## Minimum direct gap and effective electron mass of crystals that contain lutetium

The minimum direct gap and effective electron mass in this table were calculated for 10 crystals that contain lutetium with r2SCAN+rVV10. The calculations were run in VASP. Before these calculations, the structures were relaxed with r2SCAN. The mean atomic mass is not a result of the calculations but follows directly from the formula.

```
crystal      structure  mean atomic mass (u)  minimum direct gap (eV)  electron mass (mₑ)
Cs2LiLuCl6        R-3m                    66                    5.851                 1.4
Lu3Y3Ta2O14         C2                    63                    4.094                 1.2
La2LuAlO6         C2/m                    58                    4.373                 1.0
Rb2LiLuCl6        R-3m                    57                    5.819                 0.9
Lu2AlGaO6           Cm                    54                    3.826                 0.4
LuAlO3        P6_3/mmc                    50                    4.498                 0.4
K2LiLuCl6         R-3m                    47                    5.670                 0.6
LaLuAl2O6       P4/mmm                    46                    4.193                 0.5
La2LuAl3O9       P-3m1                    45                    4.110                 0.5
LuYSi2O7          C2/m                    39                    5.239                 0.5
```

Taken as a whole, the table shows a tendency for the mean atomic mass to be higher in crystals whose effective electron mass is larger. For LaLuAl2O6 (effective electron mass 0.5 mₑ, mean atomic mass 46 u) and Lu2AlGaO6 (effective electron mass 0.4 mₑ, mean atomic mass 54 u), the tendency fails: the larger effective electron mass belongs to LaLuAl2O6, yet its mean atomic mass is lower. Moving one element down its group gives the series K2LiLuCl6 0.6 mₑ, Rb2LiLuCl6 0.9 mₑ, Cs2LiLuCl6 1.4 mₑ, and along it the effective electron mass grows with each step. Among the 5 crystals that contain aluminium, the effective electron mass averages 0.6 mₑ, while the others average 0.9 mₑ.